The table below lists the band gap, electron affinity and ionisation energy of 14 sheets that contain platinum, calculated with HSE06 in VASP 6.6.1. The geometries were taken from an earlier relaxation carried out with PBEsol.

| crystal | band gap (eV) | electron affinity (eV) | ionisation energy (eV) |
|---|---|---|---|
| ZrPtSe4 | 0.7 | 4.68 | 5.365 |
| HfPtSe4 | 1.3 | 4.33 | 5.611 |
| TiPtSe2S2 | 0.8 | 4.87 | 5.662 |
| Pt3Te2Se4 | 1.6 | 4.09 | 5.723 |
| HfPtSe2S2 | 1.2 | 4.73 | 5.921 |
| PtSnSe2S2 | 1.6 | 4.46 | 6.012 |
| Pt3TeSe3S2 | 2.0 | 4.13 | 6.143 |
| Hf2Pt2Se3S5 | 1.7 | 4.51 | 6.184 |
| Pt3SnSe8 | 1.8 | 4.37 | 6.205 |
| HfPtS4 | 2.1 | 4.50 | 6.612 |
| PtSnS4 | 2.2 | 4.58 | 6.745 |
| ZrHf2PtS8 | 1.7 | 5.06 | 6.766 |
| Hf2PtSnS8 | 1.8 | 5.05 | 6.830 |
| ZrPtSn2S8 | 1.9 | 5.16 | 7.031 |

A higher ionisation energy mostly goes together with a larger band gap in this table. One departure from the trend concerns ZrHf2PtS8 and Pt3TeSe3S2. With an ionisation energy of 6.766 eV, ZrHf2PtS8 lies above Pt3TeSe3S2 at 6.143 eV, but its band gap, 1.7 eV, is smaller than that of Pt3TeSe3S2, 2.0 eV. For the 9 crystals that contain selenium, the band gap averages 1.4 eV. The corresponding figure for the other crystals is 1.9 eV.